### Table of mean nearest-neighbour distance, density and minimum direct gap for crystals of space group Cmmm that contain oxygen

This entry collects mean nearest-neighbour distance, density and minimum direct gap of 10 crystals of space group Cmmm that contain oxygen, each obtained with PBEsol in Quantum ESPRESSO 7.5.

| crystal | mean nearest-neighbour distance (Å) | density (g/cm³) | minimum direct gap (eV) |
|---|---|---|---|
| Ca2Cl2O | 2.536 | 2.75 | 3.87 |
| Sr2Cl2O | 2.675 | 3.75 | 3.79 |
| Ba2Cl2O | 2.822 | 4.42 | 3.18 |
| Sr2OF2 | 2.447 | 4.57 | 3.10 |
| SrZr2PbO6 | 2.192 | 6.89 | 3.10 |
| ZrTiO4 | 1.985 | 4.88 | 2.28 |
| ZrSiGe2O8 | 1.864 | 5.54 | 2.17 |
| TiSnO4 | 1.979 | 5.66 | 1.71 |
| Ti3SnO8 | 1.957 | 5.00 | 1.70 |
| Ti3SiO8 | 1.857 | 4.28 | 1.56 |

The minimum direct gaps span 1.56 eV (Ti3SiO8) to 3.87 eV (Ca2Cl2O). The mean nearest-neighbour distance tends to follow the minimum direct gap: a larger minimum direct gap usually comes with a larger mean nearest-neighbour distance.

Ca2Cl2O and Ba2Cl2O go against this tendency: Ca2Cl2O has the larger minimum direct gap (3.87 eV against 3.18 eV), yet its mean nearest-neighbour distance is smaller (2.536 Å against 2.822 Å). The 4 crystals that contain titanium have a mean minimum direct gap of 1.81 eV, the others one of 3.20 eV. Along Ca2Cl2O 3.87 eV, Sr2Cl2O 3.79 eV, Ba2Cl2O 3.18 eV, where only one element changes down its group, the minimum direct gap falls at each step.